Results for crystals of space group P4/mmm: density of states near the Fermi level, volume per atom, density and degree of spin polarisation near the Fermi level

The following table summarises density of states near the Fermi level, volume per atom, density and degree of spin polarisation near the Fermi level for 10 crystals of space group P4/mmm. The values were computed in GPAW at the PBEsol level.

| crystal | DOS within 0.2 eV of the Fermi level (states/eV per atom) | volume per atom (Å³) | density (g/cm³) | degree of spin polarisation (%) |
|---|---|---|---|---|
| La2TiFeO6 | 0.393 | 11.48 | 6.9 | 59.4 |
| MnFeCo2 | 0.539 | 11.21 | 8.5 | 46.6 |
| VAl2Ge | 0.612 | 14.72 | 5.0 | 4.5 |
| Mn3Zn4Fe | 0.629 | 12.53 | 8.0 | 32.4 |
| LaMnAu2 | 0.644 | 20.19 | 12.1 | 22.5 |
| FeCo2Cu | 0.720 | 10.93 | 9.0 | 50.0 |
| MnAl2Fe | 0.797 | 12.13 | 5.6 | 61.2 |
| ScVCu2 | 0.997 | 14.62 | 6.3 | 14.6 |
| GaCo4Ni3 | 1.207 | 10.83 | 9.2 | 66.2 |
| FeNi6Pt | 1.225 | 11.19 | 11.2 | 62.0 |

At the ends of the range of the degree of spin polarisation near the Fermi level stand GaCo4Ni3 (66.2 %) and VAl2Ge (4.5 %). On the whole, the volume per atom is smaller where the degree of spin polarisation near the Fermi level is higher, although the tendency is not strict. The tendency does not hold for MnAl2Fe compared with MnFeCo2. With degree of spin polarisation near the Fermi level values of 61.2 % and 46.6 %, their volumes per atom are 12.13 Å³ and 11.21 Å³, so the volume per atom of MnAl2Fe is larger. If the table is divided, the 6 crystals that contain iron give a mean degree of spin polarisation near the Fermi level of 51.9 %, and the others give 26.9 %.